### Maximum gap near the Fermi level, distance to the site's neighbours and change in volume per atom across a set of calcium-doped crystals

We calculated the maximum gap near the Fermi level, distance to the site's neighbours and change in volume per atom of 10 calcium-doped crystals with PBEsol, running the calculations in the unnamed plane-wave code. The table gathers the results.

```
crystal       crystal structure                                                              defect  max. gap near the Fermi level (eV)  mean distance to neighbours (Å)  change in volume (%)
ScPtSb             half-Heusler                                          Ca-doped, cell of 48 atoms                                0.67                           2.8568                  0.75
YScGaN3                    P3m1                                          Ca-doped, cell of 24 atoms                                0.84                           2.3600                  2.22
Na3AgO2                    Ibam                                          Ca-doped, cell of 24 atoms                                1.04                           2.2990                  2.91
Y3Al2GaIn2N8                 Cm                                          Ca-doped, cell of 32 atoms                                1.40                           2.3683                 -0.26
ZnS                    wurtzite                                          Ca-doped, cell of 36 atoms                                2.13                           2.6120                  2.65
Sr2GeS4                  P2_1/m                                          Ca-doped, cell of 28 atoms                                2.15                           2.9462                 -0.95
Ba4Zr3O10                I4/mmm                                          Ca-doped, cell of 34 atoms                                3.18                           2.7545                 -1.66
Sr3V2O8                    R-3m                                          Ca-doped, cell of 52 atoms                                3.64                           2.4656                 -0.55
ScTaO4                     P2/c                                          Ca-doped, cell of 24 atoms                                4.08                           2.2782                  3.24
K4BrCl3                    R-3m  Ca-doped, +1% biaxial strain in the (0001) plane, cell of 32 atoms                                4.24                           2.7852                  0.65
```

For maximum gap near the Fermi level, the table runs from 0.67 eV for Ca-doped ScPtSb up to 4.24 eV for Ca-doped K4BrCl3. Knowing the maximum gap near the Fermi level of a crystal in this table tells you little about its change in volume per atom. For Ca-doped ZnS, the maximum gap near the Fermi level is 2.13 eV and the change in volume per atom is 2.65 %. For Ca-doped Sr2GeS4, the maximum gap near the Fermi level is 2.15 eV, close to that of Ca-doped ZnS, but the change in volume per atom is -0.95 %.